Below, 13 crystals that contain cadmium are listed together with their formation energy, mean nearest-neighbour distance, minimum direct gap and density. All values were computed in VASP with PBEsol.

```
crystal       structure  formation energy (eV/atom)  mean nearest-neighbour distance (Å)  minimum direct gap (eV)  density (g/cm³)
Sc4ZnCdO8         F-43m                      -2.954                                2.077                      3.0            4.652
MgSc2Ga2CdO8         Pm                      -2.524                                1.986                      2.5            4.971
Mg5CdO6            Cmmm                      -2.456                                2.104                      3.3            4.497
CdSiO3              R-3                      -2.114                                1.872                      2.6            6.010
Mg2ZnCdO4          Amm2                      -1.932                                1.986                      1.5            4.472
Mg3Zn2CdSe6        P31m                      -0.914                                2.500                      1.5            4.339
CdCu2WO4           I4mm                      -0.823                                1.995                      0.5            6.365
BeCd2SeS2          Imm2                      -0.697                                2.263                      1.5            4.800
Mg5Cd3Te8          P222                      -0.653                                2.791                      1.6            4.558
Cd3Se2S           I-4m2                      -0.575                                2.586                      0.6            5.395
Cd6TeS5            P31m                      -0.567                                2.546                      0.9            5.085
Cd4TeSeS2            Pm                      -0.514                                2.576                      0.2            5.371
Zn4CdTe5          I-4m2                      -0.388                                2.650                      1.0            5.769
```

Mg5Cd3Te8 and CdSiO3 mark the two ends of the mean nearest-neighbour distance range, at 2.791 Å and 1.872 Å respectively. Mean nearest-neighbour distance and formation energy are positively correlated in this set: crystals whose mean nearest-neighbour distance is larger mostly have a higher formation energy.

Sc4ZnCdO8 and CdSiO3 run counter to this tendency. With 2.077 Å, Sc4ZnCdO8 has a larger mean nearest-neighbour distance than CdSiO3 with 1.872 Å, but a lower formation energy: -2.954 eV/atom compared with -2.114 eV/atom. Likewise, Mg5Cd3Te8 combines a larger mean nearest-neighbour distance than Cd4TeSeS2 (2.791 Å versus 2.576 Å) with a lower formation energy (-0.653 eV/atom versus -0.514 eV/atom). MgSc2Ga2CdO8 and CdCu2WO4 have nearly the same mean nearest-neighbour distance (1.986 Å and 1.995 Å) but clearly different formation energies (-2.524 eV/atom and -0.823 eV/atom).